# Cadmium-doped crystals that contain antimony: distance to the site's neighbours, change in volume per atom and maximum gap near the Fermi level

The following table holds calculated distance to the site's neighbours, change in volume per atom and maximum gap near the Fermi level for 7 cadmium-doped crystals that contain antimony. The unnamed code was used with r2SCAN+rVV10 for all of them.

| crystal | crystal structure | defect | mean distance to neighbours (Å) | change in volume (%) | max. gap near the Fermi level (eV) |
|---|---|---|---|---|---|
| Cs3K2AgSb2 | R-3m | Cd-doped, cell of 32 atoms | 2.7144 | 1.4 | 1.39 |
| BiSb5Te6Se3 | Cm | Cd-doped, cell of 30 atoms | 2.9508 | -1.4 | 0.49 |
| GeSb4Te7 | P-3m1 | Cd-doped, cell of 48 atoms | 3.0482 | -1.5 | 0.45 |
| GeSb4Te6S | P-3m1 | Cd-doped, cell of 48 atoms | 3.0377 | -1.2 | 0.45 |
| GaSb | zinc blende | Cd-doped, cell of 54 atoms | 2.7316 | 0.6 | 0.40 |
| Ge2Sb4Te7Se | Cm | Cd-doped, cell of 28 atoms | 3.0053 | -1.5 | 0.32 |
| Al2Ga3InSb6 | P31m | Cd-doped, cell of 36 atoms | 2.7696 | 0.8 | 0.30 |

Averaged over the 4 crystals that contain tellurium, the change in volume per atom is -1.4 %. Averaged over the others, it is 0.9 %. As a rule, a larger change in volume per atom goes with a smaller distance to the site's neighbours in this table. Not every pair follows the trend. For Cd-doped GeSb4Te6S, the change in volume per atom is -1.2 % and the distance to the site's neighbours is 3.0377 Å. For Cd-doped BiSb5Te6Se3, they are -1.4 % and 2.9508 Å. So Cd-doped GeSb4Te6S has the larger change in volume per atom but the larger distance to the site's neighbours.